# Computed values of maximum gap near the Fermi level and maximum atomic spin moment for point defects in crystals that contain scandium

The table lists the maximum gap near the Fermi level and maximum atomic spin moment of 8 point defects in crystals that contain scandium, calculated with PBE in SIESTA. All structures used here had first been relaxed with r2SCAN.

| crystal | crystal structure | defect | max. gap near the Fermi level (eV) | max. spin moment of an atom (μB) |
|---|---|---|---|---|
| ScAlO3 | Pnma | 25% Hf | 4.6 | 0.290 |
| ScAlIn2O6 | P-6m2 | N-doped, cell of 30 atoms | 1.5 | 0.701 |
| Sc3AlGa2N6 | Cm | Ga vacancy (site 2 of 2), cell of 35 atoms | 1.8 | 0.707 |
| ScInCdO4 | R3m | Cd vacancy, cell of 48 atoms | 1.3 | 0.464 |
| ScAlN2 | Cm | Ti-doped, cell of 24 atoms | 2.6 | 0.518 |
| KMgScN2 | P-4m2 | Mg vacancy, cell of 39 atoms | 1.3 | 0.304 |
| Sc2AlGaO6 | Cm | 25% Mg | 2.7 | 0.591 |
| Y2Sc4O9 | R3 | Sc vacancy (5-fold site), cell of 59 atoms | 2.7 | 0.468 |

The table shows no clear relation between maximum atomic spin moment and maximum gap near the Fermi level. Although the maximum atomic spin moment of the Cd vacancy in ScInCdO4 (0.464 μB) is close to that of the Sc vacancy in Y2Sc4O9 (0.468 μB), their maximum gaps near the Fermi level differ clearly, at 1.3 eV and 2.7 eV.